### Calculated defect formation energy and density of states near the Fermi level for nitrogen interstitials

For 10 nitrogen interstitials, the defect formation energy and density of states near the Fermi level were calculated with PBEsol in the unnamed code, and the results are collected below.

```
crystal,crystal structure,defect,defect formation energy (eV),DOS within 0.4 eV of the Fermi level (states/eV per atom)
ZrN,rock salt,"N interstitial, cell of 33 atoms",6.9,0.309
RuO2,Pa-3,"N interstitial, cell of 25 atoms",5.2,0.487
Os,hcp,"N interstitial, +1.5% biaxial strain in the (0001) plane, cell of 37 atoms",2.8,0.578
Cu3Sn,P6_3/mmc,"N interstitial, cell of 25 atoms",2.3,0.314
MgHf2IN3,P4/mmm,"N interstitial, cell of 29 atoms",1.5,0.123
Mo,bcc,"N interstitial, cell of 33 atoms",0.4,0.690
Al3NiPt,Cm,"N interstitial, −0.5% biaxial strain in the (11-20) plane, cell of 31 atoms",0.3,0.252
ScIrAs,P-62m,"N interstitial, cell of 28 atoms",0.2,0.434
Ru6WMo,P-6m2,"N interstitial, cell of 25 atoms",-0.2,0.766
SrAuSi3,I4mm,"N interstitial, +0.75% biaxial strain in the (001) plane, cell of 26 atoms",-0.2,0.277
```

In this table, the defect formation energy and the density of states near the Fermi level show no clear relation to each other. We treat the defects as neutral, and their energies are taken relative to the pure elements with which atoms are exchanged.